### Distance to the site's neighbours and substitution energy computed for a set of chlorine-doped crystals

The table lists the distance to the site's neighbours and substitution energy of 7 chlorine-doped crystals, calculated with SevenNet-l3i5+D3(BJ) in SevenNet.

```
crystal      crystal structure                             defect  mean distance to neighbours (Å)  substitution energy (eV)
PtSn3Se2S6                  Cm         Cl-doped, cell of 24 atoms                           2.7281                     -0.81
Zn4Be2Se3S3                 Cm         Cl-doped, cell of 36 atoms                           2.4962                      0.13
BiSbTeSe2                    –  Cl-doped, sheet, cell of 35 atoms                           3.1685                     -1.17
Mo2Se3S                  P-6m2         Cl-doped, cell of 36 atoms                           2.5098                      0.29
Li2CdSnS4               Pmn2_1         Cl-doped, cell of 32 atoms                           2.5894                     -0.45
ZrTiPb2O6                 Pmm2         Cl-doped, cell of 40 atoms                           2.4729                      1.84
PtSn2S6                  P-3m1         Cl-doped, cell of 36 atoms                           2.5928                      0.16
```

The calculated distance to the site's neighbours was largest for Cl-doped BiSbTeSe2 (3.1685 Å) and smallest for Cl-doped ZrTiPb2O6 (2.4729 Å). Distance to the site's neighbours and substitution energy tended to move in opposite directions: where the distance to the site's neighbours was larger, the substitution energy was mostly lower. Cl-doped Mo2Se3S was an exception when compared with Cl-doped Zn4Be2Se3S3. Its distance to the site's neighbours was larger, 2.5098 Å against 2.4962 Å, and yet its substitution energy was higher, 0.29 eV against 0.13 eV. Cl-doped Zn4Be2Se3S3 and Cl-doped ZrTiPb2O6 had nearly the same distance to the site's neighbours (2.4962 Å and 2.4729 Å), but their substitution energy differed clearly (0.13 eV against 1.84 eV).

Each defect was neutral, and its energy was calculated for atoms exchanged with the pure elements.